Here are the calculated mean nearest-neighbour distance, formation energy and density of 11 crystals of space group I4/mmm that contain ruthenium. Method: PBE, run in VASP. The mean atomic mass was not computed. It is taken from each formula.

| crystal | mean nearest-neighbour distance (Å) | formation energy (eV/atom) | density (g/cm³) | mean atomic mass (u) |
|---|---|---|---|---|
| Ca3Ru2O7 | 2.0758 | -1.941 | 4.79 | 36.2 |
| Co4RuSi10 | 2.3251 | -0.425 | 5.16 | 41.2 |
| NiRu2Si6 | 2.4018 | -0.311 | 5.44 | 47.7 |
| Sr2RuO4 | 2.1320 | -2.115 | 5.81 | 48.6 |
| Zr3RuN4 | 2.2244 | -1.179 | 7.66 | 53.8 |
| Al3Ru2 | 2.5584 | -0.686 | 6.81 | 56.6 |
| Ba3Ru2O7 | 2.2183 | -1.915 | 6.77 | 60.5 |
| Ti3Ru2 | 2.6545 | -0.617 | 7.66 | 69.1 |
| Ti2TaNbAl4Ru8 | 2.6523 | -0.725 | 9.25 | 80.4 |
| NiIrRu2 | 2.6250 | 0.082 | 14.13 | 113.3 |
| CoIrRu2 | 2.6324 | 0.071 | 14.28 | 113.3 |

The largest mean nearest-neighbour distance is found for Ti3Ru2 (2.6545 Å), the smallest mean nearest-neighbour distance for Ca3Ru2O7 (2.0758 Å). Crystals with a larger mean nearest-neighbour distance mostly have a higher mean atomic mass as well.

Compare NiRu2Si6 and Ba3Ru2O7. NiRu2Si6 has a larger mean nearest-neighbour distance (2.4018 Å, against 2.2183 Å for Ba3Ru2O7), but a lower mean atomic mass (47.7 u, against 60.5 u). Ti3Ru2 and NiIrRu2 are also an exception. Ti3Ru2 has the larger mean nearest-neighbour distance (2.6545 Å against 2.6250 Å), but its mean atomic mass is lower: 69.1 u against 113.3 u.